Listed are 13 single layers with their in-plane Young's modulus and mean nearest-neighbour distance, all calculated with PET-MAD-S 1.6+D3(BJ) as implemented in UPET.

| crystal | in-plane Young's modulus (N/m) | mean nearest-neighbour distance (Å) |
|---|---|---|
| ScAsTeSe2 | 42.45 | 2.742 |
| NaLuAsCl | 48.52 | 2.769 |
| LuInAsCl | 50.30 | 2.787 |
| ScSbTeSe2 | 61.81 | 2.811 |
| BiClO | 90.91 | 2.559 |
| ZnGa2Se4 | 96.06 | 2.404 |
| WSe2 | 109.68 | 2.544 |
| WMoSe4 | 110.64 | 2.523 |
| GaClO | 116.73 | 2.265 |
| BAs | 120.90 | 1.939 |
| BP | 142.82 | 1.840 |
| Bi2Se2O | 158.52 | 2.576 |
| WO2 | 232.55 | 2.042 |

The in-plane Young's moduli span 42.45 N/m (ScAsTeSe2) to 232.55 N/m (WO2). A larger mean nearest-neighbour distance generally goes with a lower in-plane Young's modulus across these crystals. Bi2Se2O and ZnGa2Se4 go against this tendency: Bi2Se2O has the larger mean nearest-neighbour distance (2.576 Å against 2.404 Å), yet its in-plane Young's modulus is higher (158.52 N/m against 96.06 N/m). The same deviation occurs for ScSbTeSe2 and ScAsTeSe2. With a mean nearest-neighbour distance of 2.811 Å against 2.742 Å, ScSbTeSe2 has the larger mean nearest-neighbour distance, while its in-plane Young's modulus (61.81 N/m) is higher than that of ScAsTeSe2 (42.45 N/m). The mean in-plane Young's modulus is 149.68 N/m for the 4 crystals that contain oxygen and 87.02 N/m for all others.